Maximum atomic spin moments of crystals that contain selenium

For 7 crystals that contain selenium we calculated the maximum atomic spin moments with RPBE, using GPAW. The results are collected in the table below. Structural relaxation had been performed separately, using PBE, before the properties were calculated. The column for mean atomic mass requires no calculation, since it is fixed by the formula of each crystal.

```
crystal,structure,max. spin moment of an atom (μB),mean atomic mass (u)
Mn2Cd4Te3Se3,Pm,4.236,98.27
MnCu2SnSe2S2,Fmm2,4.051,65.35
FeNiTeSe,P3m1,2.405,80.28
Mn5PbTe5Se,P3m1,4.264,99.91
Cd3CoSe2S2,Amm2,2.274,77.28
MnCdSe2,I-42d,4.080,81.32
MnCu2SnSe4,I-42m,4.058,77.08
```

Values of the maximum atomic spin moment range from 2.274 μB for Cd3CoSe2S2 to 4.264 μB for Mn5PbTe5Se. A larger maximum atomic spin moment is, on the whole, accompanied by a higher mean atomic mass.

MnCu2SnSe2S2 and Cd3CoSe2S2 depart from this pattern: with 4.051 μB against 2.274 μB, MnCu2SnSe2S2 has the larger maximum atomic spin moment, yet its mean atomic mass of 65.35 u is lower than the 77.28 u found for Cd3CoSe2S2. MnCu2SnSe2S2 and MnCdSe2 are almost indistinguishable in maximum atomic spin moment (4.051 μB against 4.080 μB), yet their mean atomic mass differs substantially, being 65.35 u for MnCu2SnSe2S2 and 81.32 u for MnCdSe2.